### Calculated maximum zone-centre phonon frequency without LO shift and Poisson's ratio across crystals of space group Cmmm that contain oxygen

We computed maximum zone-centre phonon frequency without LO shift and Poisson's ratio with PBE in the unnamed code for 9 crystals of space group Cmmm that contain oxygen, and the table gives the results.

| crystal | max. phonon at Γ, no LO shift (cm⁻¹) | Poisson's ratio |
|---|---|---|
| NbRuO4 | 662.2 | 0.35 |
| NbOsO4 | 698.9 | 0.32 |
| BaSrPb2O6 | 552.5 | 0.29 |
| Ti2Sn3O10 | 729.3 | 0.29 |
| ZrGeO4 | 756.5 | 0.28 |
| HfGeO4 | 769.4 | 0.27 |
| NbGeO4 | 701.9 | 0.26 |
| TiGeO4 | 772.6 | 0.26 |
| SiGeO4 | 846.0 | 0.23 |

On the whole, a crystal with a higher Poisson's ratio usually has a lower maximum zone-centre phonon frequency without LO shift. Look at ZrGeO4 and NbGeO4 to see that the rule is not strict: ZrGeO4 has a higher Poisson's ratio (0.28 against 0.26), but a higher maximum zone-centre phonon frequency without LO shift (756.5 cm⁻¹ against 701.9 cm⁻¹). Look at TiGeO4 0.26, ZrGeO4 0.28, HfGeO4 0.27: a single element moves down its group, yet the Poisson's ratio follows no steady trend.